For 13 crystals that contain chromium, the Young's modulus, bulk modulus and formation energy were calculated with MACE-MPA-0 using MACE 0.3.16, and the results are collected in the table below.

\begin{tabular}{lrrrr}
\hline
crystal & structure & Young's modulus (GPa) & bulk modulus (GPa) & formation energy (eV/atom) \\
\hline
Cr3W4 & C2/m & 328.31 & 306 & 0.104 \\
ZrHf2CrN4 & Pmm2 & 286.26 & 237 & -1.436 \\
VCrSe4 & Imma & 27.16 & 36 & -0.535 \\
Cr2AlGe & P6\_3/mmc & 77.42 & 84 & 0.168 \\
Ti2Cr2CN3 & Cmmm & 297.21 & 227 & -0.977 \\
Cr3Fe3Bi2 & P-6m2 & 49.34 & 38 & 0.433 \\
Ta2Cr2CN3 & C2/m & 287.17 & 195 & -0.572 \\
VCrB4 & Immm & 517.23 & 269 & -0.534 \\
NbCrSiC & Pmm2 & 174.06 & 215 & -0.060 \\
CrWMo2B16 & P-1 & 513.26 & 281 & -0.166 \\
TaCrC2 & R-3m & 390.54 & 279 & -0.254 \\
HfCr2N3 & I4/mmm & 166.97 & 177 & -0.911 \\
Hf2CrN3 & C2/c & 252.51 & 211 & -1.331 \\
\hline
\end{tabular}

In terms of formation energy, Cr3Fe3Bi2 (0.433 eV/atom) and ZrHf2CrN4 (-1.436 eV/atom) mark the two ends of the range. Within this set, knowing the formation energy of a crystal says little about its Young's modulus. The Young's moduli of VCrSe4 and VCrB4, at 27.16 GPa and 517.23 GPa, are well apart, even though their formation energies are nearly equal at -0.535 eV/atom and -0.534 eV/atom. Splitting the table, the 3 entries that contain hafnium average -1.226 eV/atom in formation energy, compared with -0.239 eV/atom for the others.